### Degree of spin polarisation near the Fermi level, density and formation energy of crystals of space group Pmmm that contain gold

The table lists the degree of spin polarisation near the Fermi level, density and formation energy of 7 crystals of space group Pmmm that contain gold. All values were calculated with PBEsol in VASP.

```json
[
  {"crystal": "MnAlNiAu", "degree of spin polarisation (%)": 69.27, "density (g/cm³)": 10.501, "formation energy (eV/atom)": -0.24},
  {"crystal": "Mn2Ni4AuPd", "degree of spin polarisation (%)": 20.40, "density (g/cm³)": 10.899, "formation energy (eV/atom)": -0.07},
  {"crystal": "Mn2AlAu", "degree of spin polarisation (%)": 46.29, "density (g/cm³)": 9.855, "formation energy (eV/atom)": -0.05},
  {"crystal": "MnCoNi5Au", "degree of spin polarisation (%)": 27.69, "density (g/cm³)": 10.953, "formation energy (eV/atom)": 0.03},
  {"crystal": "Ni3Au", "degree of spin polarisation (%)": 76.10, "density (g/cm³)": 12.794, "formation energy (eV/atom)": 0.09},
  {"crystal": "Fe2CoAu", "degree of spin polarisation (%)": 53.48, "density (g/cm³)": 12.119, "formation energy (eV/atom)": 0.11},
  {"crystal": "Fe2Ni3Au3", "degree of spin polarisation (%)": 74.61, "density (g/cm³)": 13.735, "formation energy (eV/atom)": 0.12}
]
```

Fe2Ni3Au3 has the highest formation energy, at 0.12 eV/atom, and MnAlNiAu the lowest, at -0.24 eV/atom. Crystals with a higher density mostly have a higher formation energy as well. An exception is MnAlNiAu. Its density is higher than that of Mn2AlAu (10.501 g/cm³ against 9.855 g/cm³), but its formation energy is lower: -0.24 eV/atom against -0.05 eV/atom. The mean formation energy is -0.08 eV/atom over the 4 crystals that contain manganese and 0.11 eV/atom over the remaining ones.